### Crystals of three elements: Fermi velocity and density of states near the Fermi level

Calculated with r2SCAN+rVV10 in VASP, the Fermi velocity and density of states near the Fermi level of 13 crystals of three elements are set out below. Before these calculations, the crystal structures were relaxed with r2SCAN. The mean atomic mass is not a calculated result but follows from the formula.

```
crystal  structure  mean atomic mass (u)  mean Fermi velocity (×10⁵ m/s)  DOS within 0.2 eV of the Fermi level (states/eV per atom)
LiRh2As    Heusler                  71.9                            3.04                                                       0.51
CuAg2Sn       P3m1                  99.5                            9.72                                                       0.34
V2CrFe     Heusler                  52.4                            3.44                                                       0.34
MgInAg2    Heusler                  88.7                           14.64                                                       0.20
LiPd2Sn    Heusler                  84.6                            9.09                                                       0.38
Sc2ZnGa     P4/mmm                  56.3                            3.88                                                       0.60
Mn2NiCu        R3m                  58.0                            2.47                                                       1.19
Ni2CuAg      F-43m                  72.2                            2.30                                                       1.02
InCuAg2       P3m1                  98.5                           10.82                                                       0.27
CrWN2         Pmm2                  66.0                            3.29                                                       0.64
TiMoC2        R-3m                  42.0                            5.44                                                       0.32
Ta2SiGe       Immm                 115.7                            7.22                                                       0.44
TiPdSi2     P4/mmm                  52.6                            4.62                                                       0.45
```

Of the crystals listed, Mn2NiCu has the highest density of states near the Fermi level (1.19 states/eV per atom) and MgInAg2 the lowest density of states near the Fermi level (0.20 states/eV per atom). Crystals with a higher density of states near the Fermi level tend to have a lower Fermi velocity.

One departure from the tendency involves Ta2SiGe and V2CrFe. Although Ta2SiGe has the higher density of states near the Fermi level of the two, at 0.44 states/eV per atom against 0.34 states/eV per atom, its Fermi velocity of 7.22 ×10⁵ m/s is higher than the 3.44 ×10⁵ m/s of V2CrFe. Another exception is found for LiPd2Sn and TiMoC2. Of the two, LiPd2Sn has the higher density of states near the Fermi level, at 0.38 states/eV per atom against 0.32 states/eV per atom, but its Fermi velocity (9.09 ×10⁵ m/s) is higher than that of TiMoC2 (5.44 ×10⁵ m/s). Taking the 4 crystals that contain copper separately gives a mean density of states near the Fermi level of 0.70 states/eV per atom, while the remaining crystals average 0.43 states/eV per atom.